## Table of net spin moment per atom and Fermi velocity: crystals of space group P3m1

This table holds the net spin moment per atom and Fermi velocity of 7 crystals of space group P3m1, calculated with LDA in FLEUR MaX-R8.1. The geometries come from an earlier relaxation with r2SCAN.

```
crystal  net moment per atom (μB)  mean Fermi velocity (×10⁵ m/s)
FeNiPt2                      0.96                            3.49
CoNiPt2                      0.78                            3.07
NiPt2Rh                      0.38                            2.55
CoRuMo2                      0.17                            3.19
CoNiMo2                      0.17                            2.92
CoPtMo2                      0.17                            3.25
CoIrMo2                      0.14                            3.42
```

Of all entries, FeNiPt2 comes out with the largest net spin moment per atom (0.96 μB). The smallest net spin moment per atom is that of CoIrMo2, at 0.14 μB. In this set, knowing the Fermi velocity of a crystal tells me little about its net spin moment per atom. Taking only the 4 crystals that contain molybdenum, I get a mean net spin moment per atom of 0.16 μB, against 0.71 μB for all other entries.